## Computed volumes per atom for crystals of space group R3m

We calculate volumes per atom for 13 crystals of space group R3m with MACE-MPA-0+D3(BJ), running MACE 0.3.16, and list the results below. We take the mean atomic mass from the formula, not from the calculations.

| crystal | mean atomic mass (u) | volume per atom (Å³) |
|---|---|---|
| Hg2TeSe | 151.9 | 32.588 |
| Al2Ga2InSb5 | 91.7 | 29.893 |
| Al4GaSb5 | 78.6 | 28.881 |
| Ga4Sb3As | 89.9 | 27.247 |
| BiSb3Se6 | 104.8 | 26.706 |
| GeSnP2 | 63.3 | 25.101 |
| ZnCdSeS | 72.2 | 24.035 |
| Al2In2AsP3 | 56.4 | 23.438 |
| Al3GaAsP3 | 39.8 | 20.791 |
| ZnBe3Se4 | 51.0 | 18.421 |
| CsLiTaNbO6 | 51.0 | 13.707 |
| ZnAlInO4 | 38.7 | 11.420 |
| SiC | 20.0 | 10.349 |

Among these crystals, Hg2TeSe shows the largest volume per atom (32.588 Å³), while SiC shows the smallest (10.349 Å³). The volume per atom and the mean atomic mass tend to rise together here: a larger volume per atom usually comes with a higher mean atomic mass. Al4GaSb5 and BiSb3Se6 do not fit the tendency. With the larger volume per atom (28.881 Å³ against 26.706 Å³), Al4GaSb5 still has the lower mean atomic mass (78.6 u against 104.8 u). Averaged over the 4 crystals that contain antimony, the volume per atom is 28.182 Å³, against 19.983 Å³ for the rest.